Quantum ESPRESSO 7.5 calculations with PBE gave the density, volume per atom and minimum direct gap of the 14 crystals that contain aluminium set out in the table.

| crystal | density (g/cm³) | volume per atom (Å³) | minimum direct gap (eV) |
|---|---|---|---|
| AlB5N6 (R3) | 3.4 | 6.7 | 5.653 |
| LiAlO2 (R3m) | 3.0 | 9.1 | 5.381 |
| Al2O3 (Pna2_1) | 3.6 | 9.3 | 4.794 |
| SrTiAl2O6 (P4/mmm) | 4.7 | 10.1 | 0.861 |
| SrZrAl2O6 (P4/mmm) | 5.3 | 10.3 | 2.320 |
| AlGaN2O8 (C2) | 3.2 | 11.1 | 4.285 |
| ScAl2N3 (P-3m1) | 3.5 | 11.2 | 2.552 |
| AlGa2N3 (I-4m2) | 5.1 | 11.4 | 2.252 |
| MgAlInO4 (R3m) | 4.7 | 11.5 | 2.725 |
| Sc2AlGaN4 (Pm) | 4.0 | 12.7 | 2.685 |
| Al2InP3 (Cmc2_1) | 3.2 | 22.5 | 1.866 |
| Al2Ga3As3P2 (R3m) | 4.1 | 22.5 | 0.919 |
| Al3InSb2As2 (Amm2) | 4.3 | 28.1 | 0.244 |
| BaAlGaTe4 (I222) | 4.9 | 36.3 | 1.108 |

For minimum direct gap, the extremes are AlB5N6 at 5.653 eV and Al3InSb2As2 at 0.244 eV, the former being the largest and the latter the smallest in the set. Where the minimum direct gap is larger, the volume per atom is mostly smaller, though not in every case. Compare Sc2AlGaN4 and SrTiAl2O6. Although Sc2AlGaN4 has the larger minimum direct gap (2.685 eV, with 0.861 eV for SrTiAl2O6), its volume per atom is larger, at 12.7 Å³ against 10.1 Å³. MgAlInO4 and SrZrAl2O6 also break the pattern. Although MgAlInO4 has a larger minimum direct gap than SrZrAl2O6 (2.725 eV and 2.320 eV respectively), its volume per atom is larger: 11.5 Å³, compared with 10.3 Å³.